The mean nearest-neighbour distance and density in the following table are calculated values. They were obtained with SevenNet-0 in SevenNet 0.13.0 for 11 crystals that contain selenium. The mean atomic mass in the table is not a result of the calculations. It follows directly from the chemical formula.

```json
[
  {"crystal": "NbTl3Se4 (I-43m)", "mean nearest-neighbour distance (Å)": 2.749, "mean atomic mass (u)": 127.7, "density (g/cm³)": 6.5},
  {"crystal": "Cd4Te3Se (Cm)", "mean nearest-neighbour distance (Å)": 2.786, "mean atomic mass (u)": 113.9, "density (g/cm³)": 5.4},
  {"crystal": "Eu2ZnSe3 (I4/mmm)", "mean nearest-neighbour distance (Å)": 2.835, "mean atomic mass (u)": 101.0, "density (g/cm³)": 6.4},
  {"crystal": "Sc3GaTe5Se (Pm)", "mean nearest-neighbour distance (Å)": 2.788, "mean atomic mass (u)": 92.2, "density (g/cm³)": 5.0},
  {"crystal": "Zn3CdTe2Se2 (Pm)", "mean nearest-neighbour distance (Å)": 2.570, "mean atomic mass (u)": 90.2, "density (g/cm³)": 5.4},
  {"crystal": "CsGaSe3 (P2_1/c)", "mean nearest-neighbour distance (Å)": 2.691, "mean atomic mass (u)": 87.9, "density (g/cm³)": 4.1},
  {"crystal": "Sn2SeS (Pmn2_1)", "mean nearest-neighbour distance (Å)": 2.717, "mean atomic mass (u)": 87.1, "density (g/cm³)": 5.4},
  {"crystal": "Gd2SeO2 (P-3m1)", "mean nearest-neighbour distance (Å)": 2.460, "mean atomic mass (u)": 85.1, "density (g/cm³)": 7.7},
  {"crystal": "Zn4TeSe3 (Cm)", "mean nearest-neighbour distance (Å)": 2.514, "mean atomic mass (u)": 78.3, "density (g/cm³)": 5.2},
  {"crystal": "Mg4Ta2Se9 (P-3c1)", "mean nearest-neighbour distance (Å)": 2.589, "mean atomic mass (u)": 78.0, "density (g/cm³)": 5.5},
  {"crystal": "Ti9Se2 (Pbam)", "mean nearest-neighbour distance (Å)": 2.658, "mean atomic mass (u)": 53.5, "density (g/cm³)": 5.3}
]
```

With 2.835 Å, the mean nearest-neighbour distance of Eu2ZnSe3 is the largest in this table. The mean nearest-neighbour distance of Gd2SeO2, 2.460 Å, is the smallest. In most cases, the crystals whose mean atomic mass is higher are also those whose mean nearest-neighbour distance is larger. Not every pair fits. Take Gd2SeO2 (mean atomic mass 85.1 u, mean nearest-neighbour distance 2.460 Å) and Ti9Se2 (mean atomic mass 53.5 u, mean nearest-neighbour distance 2.658 Å): Gd2SeO2 has the higher mean atomic mass, yet its mean nearest-neighbour distance is smaller. The tendency is broken once more by NbTl3Se4 and Eu2ZnSe3. Although the mean atomic mass of NbTl3Se4 is higher (127.7 u against 101.0 u), the mean nearest-neighbour distance of NbTl3Se4 is smaller, with 2.749 Å against 2.835 Å.